Elastic constant C12 and minimum optical phonon frequency calculated for crystals of space group P-3m1

Calculations with SevenNet-l3i5 in SevenNet provided the elastic constant C12 and minimum optical phonon frequency of the 10 crystals of space group P-3m1 listed here.

| crystal | C12 (GPa) | min. optical phonon at Γ (cm⁻¹) |
|---|---|---|
| SrCa2As2 | 33.23 | 88 |
| AlInCu2O4 | 93.66 | 54 |
| Hf2TiC2N | 142.03 | 98 |
| ZnCu2SiO4 | 105.54 | 41 |
| AlInCu2S4 | 35.34 | 18 |
| GaInBi2O6 | 197.23 | -198 |
| CuAu5Sn6 | 62.18 | 22 |
| ZrAlN2 | 114.09 | -117 |
| Cr3NiPb4 | 47.90 | 51 |
| AlInCu2Se4 | 31.17 | 14 |

In this table, the minimum optical phonon frequency and the elastic constant C12 show no clear relation. A mean elastic constant C12 of 132.14 GPa is found for the 3 crystals that contain oxygen, against 66.56 GPa for the remaining ones. The elastic constant C12 decreases steadily down the group in the series AlInCu2O4 93.66 GPa, AlInCu2S4 35.34 GPa, AlInCu2Se4 31.17 GPa.

Imaginary phonon frequencies are reported here with a negative sign. Wherever one appears, the structure is unstable in this form.